We look at 9 crystals that contain aluminium in this table. The minimum direct gap and bulk modulus were calculated with PBEsol, using Quantum ESPRESSO 7.5.

```
crystal    structure  minimum direct gap (eV)  bulk modulus (GPa)
Al2O3         Cmc2_1                      4.2               85.70
Al4AsP3        P-4m2                      1.4               83.12
AlIn3N4        Pm-3m                      1.6              194.40
ZnAl4CdO8      F-43m                      3.2              193.00
Al3BN4         P-43m                      3.2              231.35
Sc2AlInN4     I4/mmm                      0.8              209.97
YAlGa2N4       P-42m                      2.2              163.35
Al2Se2S           Cm                      1.2               32.05
MgAl2S4       spinel                      2.5               84.93
```

Al3BN4 has the highest bulk modulus in the table, at 231.35 GPa. Al2Se2S has the lowest bulk modulus, at 32.05 GPa. Sort the crystals by the minimum direct gap, and the bulk modulus shows no clear pattern. The 4 crystals that contain nitrogen have a mean bulk modulus of 199.77 GPa. For the others the mean is 95.76 GPa.